We consider 14 crystals of space group Pm that contain nitrogen. Their volume per atom, formation energy and density were calculated with MACE 0.3.16 at the MACE-MPA-0+D3(BJ) level and are listed below. The column with the mean atomic mass requires no calculation, since it is determined by the formula alone.

```
crystal       volume per atom (Å³)  mean atomic mass (u)  formation energy (eV/atom)  density (g/cm³)
Ti3Si3N8                     11.73                  24.3                      −1.222             3.44
Si5GeN8                      10.73                  23.2                      −1.097             3.60
Si2GeN4                      11.05                  26.4                      −0.917             3.97
Al2GaBN4                      9.46                  23.8                      −1.055             4.18
ZnAl2GeN4                    11.17                  31.0                      −0.897             4.61
Si2Ge3SnN8                   12.35                  36.1                      −0.480             4.85
ZnAl2SnN4                    12.10                  36.8                      −0.756             5.04
SiGe4SnN8                    12.78                  39.2                      −0.299             5.10
Si2GeSn3N8                   13.66                  42.6                      −0.340             5.18
SiGeSnN4                     12.52                  39.4                      −0.327             5.22
HfSi2N4                      12.15                  41.5                      −1.244             5.68
GaIn3N4                      14.60                  58.8                      −0.165             6.69
Si3Pb3N8                     13.75                  58.4                      −0.073             7.06
Lu2AlGaIn2N6                 11.37                  63.4                      −0.869             9.26
```

As the density increases, the mean atomic mass mostly increases too. Compare Si5GeN8 with Ti3Si3N8. The density is higher for Si5GeN8 (3.60 g/cm³, against 3.44 g/cm³), while the mean atomic mass of Si5GeN8 is lower (23.2 u, against 24.3 u). That Ti3Si3N8 is less dense than Si5GeN8, even with heavier atoms, follows from the greater room its atoms take up: the volume per atom is 11.73 Å³ for Ti3Si3N8 and 10.73 Å³ for Si5GeN8.

These calculations do not determine whether every crystal listed can be made. Several exist only on paper.